# Net spin moment per atom and formation energy across a set of crystals of space group Pmm2

I ran PBE calculations in SIESTA 5.4.2 for 6 crystals of space group Pmm2, and the table gives the resulting net spin moment per atom and formation energy. Unlike the other columns, the mean atomic mass came from the formula alone.

```
crystal     mean atomic mass (u)  net moment per atom (μB)  formation energy (eV/atom)
CoNi3PdPt3                   116                     0.710                      −0.060
Ta3VSe10                      99                     0.074                      −0.326
Hf11VO24                      67                     0.028                      −3.408
VSn11O24                      48                     0.005                      −1.478
Zr11VO24                      40                     0.028                      −3.367
Ti11VO24                      27                     0.028                      −3.025
```

- In terms of net spin moment per atom, CoNi3PdPt3 was at the top with 0.710 μB and VSn11O24 at the bottom with 0.005 μB.
- Crystals with a higher mean atomic mass mostly had a larger net spin moment per atom as well.
- One exception was VSn11O24: its mean atomic mass was higher than that of Ti11VO24 (48 u against 27 u), yet its net spin moment per atom was smaller (0.005 μB against 0.028 μB).